# Elastic constant C12, minimum optical phonon frequency and elastic constant C13 of crystals of space group P3m1

This table holds calculated elastic constant C12, minimum optical phonon frequency and elastic constant C13 for 6 crystals of space group P3m1. The method was PET-OMAD-S, and the program UPET 0.3.1.

<table>
<tr><th>crystal</th><th>C12 (GPa)</th><th>min. optical phonon at Γ (cm⁻¹)</th><th>C13 (GPa)</th></tr>
<tr><td>Al2BP3</td><td>58.09</td><td>90</td><td>55.70</td></tr>
<tr><td>LuYO3</td><td>130.49</td><td>92</td><td>125.90</td></tr>
<tr><td>MgBeSe2</td><td>39.51</td><td>71</td><td>31.22</td></tr>
<tr><td>Zr2NbCN2</td><td>137.56</td><td>137</td><td>176.73</td></tr>
<tr><td>GaInSbP3</td><td>69.97</td><td>55</td><td>31.87</td></tr>
<tr><td>GaB2PN2</td><td>160.46</td><td>165</td><td>94.27</td></tr>
</table>

Among these crystals the elastic constant C12 is highest for GaB2PN2 (160.46 GPa) and lowest for MgBeSe2 (39.51 GPa). A higher elastic constant C12 mostly goes together with a higher minimum optical phonon frequency in this table. GaInSbP3 and Al2BP3 do not follow the tendency. The elastic constant C12 is 69.97 GPa for GaInSbP3 and 58.09 GPa for Al2BP3, so higher for GaInSbP3, while the minimum optical phonon frequency of GaInSbP3 (55 cm⁻¹) is lower than that of Al2BP3 (90 cm⁻¹).